## Properties of films with (001) faces: mean nearest-neighbour distance and electron affinity

For 11 films with (001) faces, the mean nearest-neighbour distance and electron affinity were calculated with optB88-vdW, using SIESTA, and are collected in the table.

| crystal | crystal structure | film | mean nearest-neighbour distance (Å) | electron affinity (eV) |
|---|---|---|---|---|
| CsHgSe(001) | – | 7 Å, Cs at the surface | 2.975 | 1.1 |
| Ba2SrS3(001) | – | 9 Å, Ba at the surface | 2.956 | 1.1 |
| SrS(001) | – | 9 Å, Sr at the surface | 2.955 | 1.7 |
| RbHgSe(001) | – | 7 Å, Rb at the surface | 2.963 | 1.7 |
| BaSrPdO3(001) | – | 13 Å, Ba at the surface | 2.225 | 1.9 |
| CaCl2(001) | Pnnm | 4.1 Å | 2.630 | 2.2 |
| KHgSe(001) | – | 7 Å, K at the surface | 2.950 | 2.3 |
| Sr2PdO3(001) | – | 13 Å, Sr at the surface | 2.195 | 2.5 |
| ZrO2(001) | I4_1/amd | 13.3 Å | 2.087 | 2.9 |
| SrCaPdO3(001) | – | 13 Å, Ca at the surface | 2.167 | 3.1 |
| TlHgSe(001) | – | 7 Å, Tl at the surface | 2.951 | 3.6 |

Where the mean nearest-neighbour distance is larger, the electron affinity is usually smaller. An exception is seen for TlHgSe(001) and BaSrPdO3(001): TlHgSe(001) has the larger mean nearest-neighbour distance of the two (2.951 Å against 2.225 Å), yet its electron affinity is larger (3.6 eV against 1.9 eV).

For CsHgSe(001) and KHgSe(001), the values of mean nearest-neighbour distance lie close together (2.975 Å, 2.950 Å), whereas those of electron affinity do not (1.1 eV, 2.3 eV). The largest mean nearest-neighbour distance in the table is found for CsHgSe(001) (2.975 Å), the smallest for ZrO2(001) (2.087 Å).